# Status of the formation energy and band gap calculations for crystals that contain oxygen

In this round I calculated formation energy and band gap for 10 crystals that contain oxygen using VASP with PBE, and I list the values here. Unlike the other columns, the mean atomic mass needs no calculation beyond the formula.

```
crystal     structure  mean atomic mass (u)  formation energy (eV/atom)  band gap (eV)
TaInO3            R32                 68.75                       −2.08          0.000
Zn2Cd3SnO6       P3m1                 56.89                       −1.08          0.000
LiFeO2            R3m                 23.70                       −1.45          0.000
Zn2SnO3          P3m1                 49.58                       −1.22          0.000
Li2ZrNiO4        C2/m                 28.47                       −2.20          1.259
MgAl4SnO8       F-43m                 27.07                       −2.57          1.639
SrTiAl2O6        Imm2                 28.54                       −2.88          2.098
Li2TiWO6           R3                 34.16                       −2.49          2.925
LaLu2AlO6        P3m1                 61.18                       −3.16          2.935
KNbO3             R-3                 36.00                       −2.56          3.961
```

Zn2Cd3SnO6 comes out with the highest formation energy in the table, −1.08 eV/atom, while the lowest formation energy, −3.16 eV/atom, belongs to LaLu2AlO6. I see a general tendency for a higher formation energy to go with a smaller band gap. The trend does not hold for Li2TiWO6 and MgAl4SnO8. Although the formation energy of Li2TiWO6 is higher (−2.49 eV/atom compared with −2.57 eV/atom), its band gap of 2.925 eV is larger than the 1.639 eV of MgAl4SnO8. Another exception comes from KNbO3 and SrTiAl2O6. Although KNbO3 has the higher formation energy of the two (−2.56 eV/atom versus −2.88 eV/atom), its band gap (3.961 eV) is larger than that of SrTiAl2O6 (2.098 eV). For the 3 entries that contain aluminium, I get a mean formation energy of −2.87 eV/atom. The other crystals give a mean of −1.87 eV/atom. I compared MgAl4SnO8 and KNbO3, whose formation energy is almost the same at −2.57 eV/atom and −2.56 eV/atom. Their band gap, however, is clearly different, 1.639 eV for the first and 3.961 eV for the second. Calculations of this kind do not show whether all of these crystals can be made, and some of them exist only on paper.